Worked example: work function and density of states near the Fermi level of films that contain carbon

For this exercise, 12 films that contain carbon were calculated with PW91 in SIESTA 5.4.2, and the table gives their work function and density of states near the Fermi level. A relaxation with PBEsol preceded these calculations and provided the crystal structures.

```
crystal         crystal structure                     film  work function (eV)  DOS within 0.2 eV of the Fermi level (states/eV per atom)
Si3C(100)                  Pmn2_1                    5.0 Å                4.38                                                      0.179
TaNbC2(110)                     –  11 Å, Nb at the surface                3.46                                                      0.343
Ta2NbC3(110)               I4/mmm                    8.9 Å                3.43                                                      0.348
ZrHfC2(11-20)               P-6m2                   10.0 Å                2.90                                                      0.396
TaCrC2(10-10)                R-3m                    4.4 Å                3.89                                                      0.441
Ti2CN(10-10)                 R-3m                    4.3 Å                3.65                                                      0.543
Ta2CN(100)                   Imm2                    7.4 Å                3.92                                                      0.563
HfWC(11-20)                  P3m1                    6.2 Å                3.01                                                      0.593
ZrV2CN2(11-20)               P3m1                    4.5 Å                3.36                                                      0.645
Sc3CoC4(100)                 Immm                    5.1 Å                3.37                                                      0.878
ZrTiC(11-20)                  R3m                    4.8 Å                2.65                                                      1.039
ZrTi2C(11-20)            P6_3/mmc                    4.5 Å                2.78                                                      1.067
```

On the whole, the density of states near the Fermi level decreases as the work function increases. Not every pair follows this. Although Ta2CN(100) has a larger work function than Ta2NbC3(110) (3.92 eV against 3.43 eV), its density of states near the Fermi level is higher (0.563 states/eV per atom against 0.348 states/eV per atom).

Ta2NbC3(110) and Sc3CoC4(100) have nearly the same work function (3.43 eV and 3.37 eV), but clearly different densities of states near the Fermi level (0.348 states/eV per atom and 0.878 states/eV per atom). Of the crystals in the table, Si3C(100) has the largest work function, 4.38 eV, and ZrTiC(11-20) the smallest, 2.65 eV. Splitting the table helps: the 4 crystals that contain zirconium average 2.92 eV in work function, while the others average 3.64 eV.